### Data set of crystals that contain phosphorus with Poisson's ratio, shear modulus and elastic constant C12

The data set covers 8 crystals that contain phosphorus. For each of them it gives the Poisson's ratio, shear modulus and elastic constant C12, calculated with PET-MAD-S 1.6 using UPET.

| crystal | Poisson's ratio | shear modulus (GPa) | C12 (GPa) |
|---|---|---|---|
| Ga5As4P (I-4m2) | 0.235 | 42.01 | 20.9 |
| Ga2AsP (R3m) | 0.236 | 44.58 | 39.8 |
| Al5As2P3 (I-4m2) | 0.250 | 44.28 | 26.1 |
| Al7Sb2As4P (R3m) | 0.262 | 35.91 | 39.2 |
| Al3SbP2 (P3m1) | 0.271 | 36.55 | 42.1 |
| Y3TlP4 (Pm-3m) | 0.274 | 40.61 | 27.9 |
| In2AsP (I-42d) | 0.306 | 26.90 | 49.3 |
| CdPbP2 (I-42d) | 0.324 | 22.56 | 47.5 |

Sorting by Poisson's ratio brings out a trend: the elastic constant C12 is mostly higher where the Poisson's ratio is higher, even if not in every case. One exception is Y3TlP4: its Poisson's ratio is higher than that of Ga2AsP (0.274 against 0.236), yet its elastic constant C12 is lower, at 27.9 GPa against 39.8 GPa. Similar Poisson's ratio (0.235 for Ga5As4P, 0.236 for Ga2AsP) goes here with a clearly different elastic constant C12 (20.9 GPa and 39.8 GPa). The highest elastic constant C12 in the table belongs to In2AsP, at 49.3 GPa, and the lowest to Ga5As4P, at 20.9 GPa.